# The maximum atomic spin moment, density of states near the Fermi level and Fermi velocity of crystals that contain nickel

Calculations with BLYP in Quantum ESPRESSO gave the maximum atomic spin moment, density of states near the Fermi level and Fermi velocity of 6 crystals that contain nickel, which are collected in the table below. Prior to these calculations, PBEsol had been used to relax the crystal structures. The column of mean atomic mass followed from the formula alone and was not part of the calculated results.

| crystal | structure | max. spin moment of an atom (μB) | DOS within 0.2 eV of the Fermi level (states/eV per atom) | mean Fermi velocity (×10⁵ m/s) | mean atomic mass (u) |
|---|---|---|---|---|---|
| Ni3Cu | P-6m2 | 0.7 | 1.471 | 2.19 | 59.91 |
| Ni3Pd | Pmmm | 0.7 | 1.615 | 2.22 | 70.62 |
| MnNi | CsCl type | 3.4 | 0.764 | 3.35 | 56.82 |
| Fe2Ni | I4/mmm | 2.5 | 0.747 | 3.76 | 56.79 |
| Al2CoNi | P4/mmm | 0.4 | 0.573 | 4.28 | 42.90 |
| FeNi | P4/mmm | 2.6 | 0.605 | 4.73 | 57.27 |

The table showed a tendency for the density of states near the Fermi level to be lower in crystals where the Fermi velocity was higher. One exception was Ni3Pd, whose Fermi velocity of 2.22 ×10⁵ m/s was higher than the 2.19 ×10⁵ m/s of Ni3Cu, while its density of states near the Fermi level, 1.615 states/eV per atom, was higher than that of Ni3Cu, 1.471 states/eV per atom.